**Young's modulus, Debye temperature, volume per atom and density for a set of crystals of space group Immm**

The table below lists Young's modulus, Debye temperature, volume per atom and density for 10 crystals of space group Immm. All values were calculated with PET-MAD-S 1.6 in UPET 0.3.1.

```json
[
  {"crystal": "InAs", "Young's modulus (GPa)": 79, "elastic Debye temperature (K)": 247.70, "volume per atom (Å³)": 23.0, "density (g/cm³)": 6.85},
  {"crystal": "Al2CuAg2", "Young's modulus (GPa)": 67, "elastic Debye temperature (K)": 248.10, "volume per atom (Å³)": 15.4, "density (g/cm³)": 7.16},
  {"crystal": "GaIn2S3", "Young's modulus (GPa)": 68, "elastic Debye temperature (K)": 272.30, "volume per atom (Å³)": 21.2, "density (g/cm³)": 5.17},
  {"crystal": "NbMo3", "Young's modulus (GPa)": 213, "elastic Debye temperature (K)": 382.31, "volume per atom (Å³)": 16.3, "density (g/cm³)": 9.72},
  {"crystal": "TiRu3", "Young's modulus (GPa)": 258, "elastic Debye temperature (K)": 424.62, "volume per atom (Å³)": 14.1, "density (g/cm³)": 10.35},
  {"crystal": "AlRu3", "Young's modulus (GPa)": 320, "elastic Debye temperature (K)": 488.44, "volume per atom (Å³)": 13.5, "density (g/cm³)": 10.15},
  {"crystal": "Ti3V2N5", "Young's modulus (GPa)": 339, "elastic Debye temperature (K)": 760.03, "volume per atom (Å³)": 9.2, "density (g/cm³)": 5.71},
  {"crystal": "Ti4VN5", "Young's modulus (GPa)": 371, "elastic Debye temperature (K)": 807.61, "volume per atom (Å³)": 9.4, "density (g/cm³)": 5.55},
  {"crystal": "ScTi2N3", "Young's modulus (GPa)": 401, "elastic Debye temperature (K)": 870.72, "volume per atom (Å³)": 10.1, "density (g/cm³)": 5.02},
  {"crystal": "MgTiB4", "Young's modulus (GPa)": 341, "elastic Debye temperature (K)": 1024.35, "volume per atom (Å³)": 9.0, "density (g/cm³)": 3.57}
]
```

The Young's modulus is highest for ScTi2N3 (401 GPa) and lowest for Al2CuAg2 (67 GPa). As a general tendency, the Young's modulus is higher in crystals whose Debye temperature is higher. The trend does not hold for Al2CuAg2 and InAs. Although Al2CuAg2 has the higher Debye temperature (248.10 K versus 247.70 K), its Young's modulus of 67 GPa is lower than the 79 GPa of InAs. For the 5 crystals that contain titanium, the Young's modulus averages 342 GPa. The other crystals average 149 GPa.